For 9 point defects in crystals that contain iodine the calculated change in volume per atom, distance to the site's neighbours and gap between filled and empty levels are given below. The calculations used PBE+D3(BJ) and were run in the unnamed plane-wave code.

```
crystal	crystal structure	defect	change in volume (%)	mean distance to neighbours (Å)	gap between filled and empty levels (eV)
Sb2SeSI2	P2_1/m	12.5% Pb	0.599	3.09	0.0
SbI3	R-3	Pb-doped, −0.5% biaxial strain in the (0001) plane, cell of 32 atoms	-0.102	3.16	0.0
CdPbI4	P3m1	Au-doped, cell of 24 atoms	-0.147	3.02	0.1
NbI2O	C2	25% Ta	-0.236	1.94	0.7
Bi2TeI	R-3m	25% Cl	-0.690	2.84	0.0
BiI	P-1	Br-doped, cell of 32 atoms	-0.704	2.96	0.5
MnPbI4	R-3m	Br-doped, cell of 24 atoms	-0.961	2.77	1.3
SbI3Cl8	P-1	O-doped, cell of 36 atoms	-1.469	1.85	0.4
PbI2	P6_3mc	Cu-doped, cell of 24 atoms	-3.082	2.93	0.2
```

In most pairs of crystals, the one with the larger distance to the site's neighbours has the smaller gap between filled and empty levels. For Au-doped CdPbI4 and Bi2TeI with 25% Cl the order is different: Au-doped CdPbI4 has the larger distance to the site's neighbours (3.02 Å versus 2.84 Å), while its gap between filled and empty levels (0.1 eV) is larger than that of Bi2TeI with 25% Cl (0.0 eV). The same kind of departure appears for Br-doped MnPbI4 and O-doped SbI3Cl8. Here Br-doped MnPbI4 reaches a larger distance to the site's neighbours, 2.77 Å as opposed to 1.85 Å, and still its gap between filled and empty levels is larger, at 1.3 eV compared with 0.4 eV for O-doped SbI3Cl8.